## Computed values: band gaps of crystals that contain oxygen

In this example, SIESTA 5.4.2 and PBE+U were used to calculate the band gaps for 9 crystals that contain oxygen, and the results are collected in the table below. The structures used here were relaxed beforehand with a different method, PBEsol. Unlike the other columns, the mean atomic mass comes from the formula alone, not from the calculations.

| crystal | structure | mean atomic mass (u) | band gap (eV) |
|---|---|---|---|
| Zr3TiO8 | C222 | 37 | 3.2 |
| ZrTiO4 | C2/m | 34 | 3.0 |
| Li2NbVO6 | R3 | 25 | 2.8 |
| Ba3TiAl2O8 | Cm | 46 | 2.7 |
| La2HfZnO6 | Fm-3m | 62 | 2.0 |
| VInO4 | I4_1/a | 38 | 1.9 |
| Ti2N2O | I4/mmm | 28 | 1.2 |
| Mn2MoGeO7 | Cm | 35 | 1.2 |
| RbLiMn3O6 | C2 | 32 | 0.3 |

A quick scan shows that the band gap ranges from 0.3 eV for RbLiMn3O6 up to 3.2 eV for Zr3TiO8. Next, look at mean atomic mass against band gap. Here the values do not follow any clear pattern. Here is another way to group the data. Taking only the 4 crystals that contain titanium, the mean band gap is 2.5 eV. All the others give 1.6 eV.